The values in the table were obtained from PBEsol calculations in SIESTA 5.4.2 and cover the mean nearest-neighbour distance, effective hole mass and formation energy of 14 crystals that contain zinc.

| crystal | mean nearest-neighbour distance (Å) | hole mass (mₑ) | formation energy (eV/atom) |
|---|---|---|---|
| Zn3Hg3Se2S4 (P3m1) | 2.4466 | 0.158 | −0.4385 |
| Zn2Cd2HgSe3S2 (Cm) | 2.4758 | 0.176 | −0.5417 |
| ZnTe (zinc blende) | 2.6549 | 0.187 | −0.2326 |
| Zn4TeSe3 (P-43m) | 2.4939 | 0.212 | −0.4934 |
| ZnHgS2 (P6_3mc) | 2.3951 | 0.213 | −0.4511 |
| Zn2Cd2HgSeS4 (Cm) | 2.4337 | 0.240 | −0.5759 |
| ZnTe (P6_422) | 2.6947 | 0.258 | −0.1853 |
| Ca2ZnH6 (I4/mmm) | 1.9686 | 0.269 | −0.4791 |
| MgZn2Hg2S5 (Imm2) | 2.3956 | 0.317 | −0.7348 |
| CdZnS2 (P6_3mc) | 2.3887 | 0.395 | −0.6714 |
| Mg3Zn3Se2S4 (P3m1) | 2.4150 | 0.427 | −1.0240 |
| TiZnBr6 (R-3) | 2.5206 | 0.576 | −1.2429 |
| ZnSnO2 (R3m) | 2.0934 | 0.635 | −1.2253 |
| ZnSiN2 (R-3m) | 1.9868 | 0.648 | −0.7458 |

The effective hole mass and the formation energy mostly ran in opposite directions: crystals with a larger effective hole mass generally showed a lower formation energy. The tendency did not hold for ZnTe (P6_422) and Zn2Cd2HgSe3S2. Although the effective hole mass of ZnTe (P6_422) was larger (0.258 mₑ, compared with 0.176 mₑ), its formation energy came out higher (−0.1853 eV/atom, compared with −0.5417 eV/atom).